Formation energy and mean nearest-neighbour distance across crystals that contain aluminium

The table lists formation energy and mean nearest-neighbour distance for 15 crystals that contain aluminium. We compute every value with PBE, running VASP.

```json
[
  {"crystal": "LaSc2AlN4", "structure": "I-4m2", "formation energy (eV/atom)": -1.17, "mean nearest-neighbour distance (Å)": 2.180},
  {"crystal": "Al3InAs2P2", "structure": "Fmm2", "formation energy (eV/atom)": -0.47, "mean nearest-neighbour distance (Å)": 2.439},
  {"crystal": "Al2InP3", "structure": "Imm2", "formation energy (eV/atom)": -0.49, "mean nearest-neighbour distance (Å)": 2.408},
  {"crystal": "AlIn4Sb2As3", "structure": "C2", "formation energy (eV/atom)": -0.21, "mean nearest-neighbour distance (Å)": 2.631},
  {"crystal": "TiAl2", "structure": "Fddd", "formation energy (eV/atom)": -0.18, "mean nearest-neighbour distance (Å)": 2.736},
  {"crystal": "Al2In2As3P", "structure": "P1", "formation energy (eV/atom)": -0.36, "mean nearest-neighbour distance (Å)": 2.494},
  {"crystal": "ZnAl", "structure": "CsCl type", "formation energy (eV/atom)": 0.13, "mean nearest-neighbour distance (Å)": 2.769},
  {"crystal": "AlIn4N5", "structure": "R3m", "formation energy (eV/atom)": -0.12, "mean nearest-neighbour distance (Å)": 2.093},
  {"crystal": "MgAl5", "structure": "P2/m", "formation energy (eV/atom)": 0.01, "mean nearest-neighbour distance (Å)": 2.861},
  {"crystal": "YAlGa2N4", "structure": "P2/m", "formation energy (eV/atom)": -0.57, "mean nearest-neighbour distance (Å)": 2.081},
  {"crystal": "Al2Ni9Pd", "structure": "P4/mmm", "formation energy (eV/atom)": -0.27, "mean nearest-neighbour distance (Å)": 2.516},
  {"crystal": "YAl2GaN4", "structure": "I4/mmm", "formation energy (eV/atom)": -0.77, "mean nearest-neighbour distance (Å)": 2.043},
  {"crystal": "Ca4AlBi", "structure": "P4mm", "formation energy (eV/atom)": -0.40, "mean nearest-neighbour distance (Å)": 3.223},
  {"crystal": "BaZrAl4SiGe3", "structure": "Pm", "formation energy (eV/atom)": -0.22, "mean nearest-neighbour distance (Å)": 2.615},
  {"crystal": "AlH2F", "structure": "P4/mmm", "formation energy (eV/atom)": -1.15, "mean nearest-neighbour distance (Å)": 1.735}
]
```

Formation energy and mean nearest-neighbour distance tend to move together here: a higher formation energy usually comes with a larger mean nearest-neighbour distance. AlIn4N5 breaks this: its formation energy is −0.12 eV/atom against −0.40 eV/atom for Ca4AlBi, so it has the higher formation energy, yet its mean nearest-neighbour distance of 2.093 Å is smaller than the 3.223 Å of Ca4AlBi. Ca4AlBi has the largest mean nearest-neighbour distance in the table, 3.223 Å, and AlH2F has the smallest, 1.735 Å.